Here we list 17 molybdenum-doped crystals together with their change in volume per atom and substitution energy. The values are results of PET-OMat-S calculations that we run in UPET.

| crystal | crystal structure | defect | change in volume (%) | substitution energy (eV) |
|---|---|---|---|---|
| Si | diamond | Mo-doped, cell of 54 atoms | 0.7 | 3.2 |
| Zr2Al4C5 | R-3m | Mo-doped, cell of 33 atoms | -1.4 | 2.4 |
| TiB2 | P6/mmm | Mo-doped, cell of 24 atoms | -0.1 | 1.8 |
| Ta2NbN3 | P-6 | Mo-doped, cell of 36 atoms | -0.5 | 1.8 |
| Hf2Ta3NbC6 | P2/m | Mo-doped, cell of 24 atoms | -0.6 | 1.6 |
| Ti6Ni16Ge7 | Fm-3m | Mo-doped, cell of 29 atoms | -0.4 | 1.5 |
| LiFeP | P4/nmm | Mo-doped, cell of 24 atoms | 3.2 | 1.4 |
| Zr3VN4 | Pm-3m | Mo-doped, cell of 32 atoms | 0.2 | 1.3 |
| YTaW4 | F-43m | Mo-doped, cell of 24 atoms | -0.4 | 0.9 |
| VRu | CsCl type | Mo-doped, cell of 32 atoms | 0.8 | 0.8 |
| TaNbCo4 | F-43m | Mo-doped, cell of 24 atoms | -0.6 | 0.5 |
| Fe2Ni | I4/mmm | Mo-doped, −2% biaxial strain in the (001) plane, cell of 27 atoms | 0.8 | 0.4 |
| Al3Ir | P6_3/mmc | Mo-doped, cell of 48 atoms | 0.3 | 0.2 |
| Nb3Au2 | I4/mmm | Mo-doped, cell of 25 atoms | -0.6 | 0.2 |
| V7Co | Im-3m | Mo-doped, cell of 32 atoms | 0.6 | -0.1 |
| HfWN2 | P-6m2 | Mo-doped, cell of 36 atoms | -0.1 | -0.2 |
| WN | WC type | Mo-doped, cell of 36 atoms | -0.1 | -0.5 |

Across the table, change in volume per atom and substitution energy vary without a clear pattern between them. Averaging the substitution energy gives 0.1 eV over the 3 crystals that contain tungsten and 1.2 eV over the others. The substitution energy ranges from -0.5 eV for Mo-doped WN to 3.2 eV for Mo-doped Si.